## Table of lattice parameter a and density for crystals of space group P3m1 that contain carbon

This table gives lattice parameter a and density for 10 crystals of space group P3m1 that contain carbon. The values are not measured. They were calculated with LDA, using VASP.

| crystal | a (Å) | density (g/cm³) |
|---|---|---|
| Si3GeSnC3 | 3.33 | 4.717 |
| ZrVSnC | 3.24 | 6.150 |
| Si7GeSnC7 | 3.18 | 4.133 |
| ZrMoCN | 3.00 | 8.246 |
| HfNbCr2Al2C2 | 2.99 | 7.398 |
| TaVC | 2.98 | 11.272 |
| TaCrWC | 2.98 | 14.115 |
| HfWCN | 2.95 | 14.905 |
| NbCr2Al2MoC2 | 2.93 | 6.383 |
| V4WCN4 | 2.75 | 8.677 |

- Of all crystals in the table, Si3GeSnC3 has the largest lattice parameter a and V4WCN4 the smallest.
- Crystals with a higher density mostly have a smaller lattice parameter a. This is a tendency, not a strict rule.
- The tendency does not hold for TaVC and NbCr2Al2MoC2. For TaVC, the density is 11.272 g/cm³ and the lattice parameter a is 2.98 Å. For NbCr2Al2MoC2, they are 6.383 g/cm³ and 2.93 Å. So TaVC has the higher density but the larger lattice parameter a.
- TaCrWC and V4WCN4 break the tendency too. The density of TaCrWC is higher, at 14.115 g/cm³ compared with 8.677 g/cm³ for V4WCN4, but its lattice parameter a is larger, at 2.98 Å compared with 2.75 Å.
- The mean lattice parameter a is 3.25 Å for the 3 crystals that contain tin and 2.94 Å for the crystals that do not.